Table of density of states near the Fermi level, mean nearest-neighbour distance and work function for films with (010) faces that contain silicon

The table lists the density of states near the Fermi level, mean nearest-neighbour distance and work function of 7 films with (010) faces that contain silicon, which we calculate with PBE in GPAW.

| crystal | crystal structure | film | DOS within 0.2 eV of the Fermi level (states/eV per atom) | mean nearest-neighbour distance (Å) | work function (eV) |
|---|---|---|---|---|---|
| SiC(010) | Cm | 4.2 Å | 0.19 | 1.6834 | 4.4 |
| TiTaSi4(010) | P2_1/m | 5.4 Å | 0.51 | 2.4932 | 4.5 |
| WSiGe(010) | Fmm2 | 7.0 Å | 0.64 | 2.5470 | 4.4 |
| TiPtSi2(010) | – | 7 Å, Ti at the surface | 0.71 | 2.4601 | 4.0 |
| TiTaSiGe(010) | Cm | 7.1 Å | 0.80 | 2.5206 | 4.2 |
| TiTaSi2(010) | Immm | 6.8 Å | 0.83 | 2.5862 | 3.8 |
| WMoSi2Ge2(010) | Cmmm | 4.0 Å | 1.13 | 2.5642 | 4.5 |

We see mean nearest-neighbour distance and density of states near the Fermi level move together in most rows: a crystal with a larger mean nearest-neighbour distance usually has a higher density of states near the Fermi level. TiTaSi4(010) and TiPtSi2(010) go against this tendency. The mean nearest-neighbour distance of TiTaSi4(010) is larger (2.4932 Å against 2.4601 Å), yet its density of states near the Fermi level is lower (0.51 states/eV per atom against 0.71 states/eV per atom). SiC(010) gives the lowest density of states near the Fermi level we find in this table, 0.19 states/eV per atom, while WMoSi2Ge2(010) gives the highest density of states near the Fermi level, 1.13 states/eV per atom.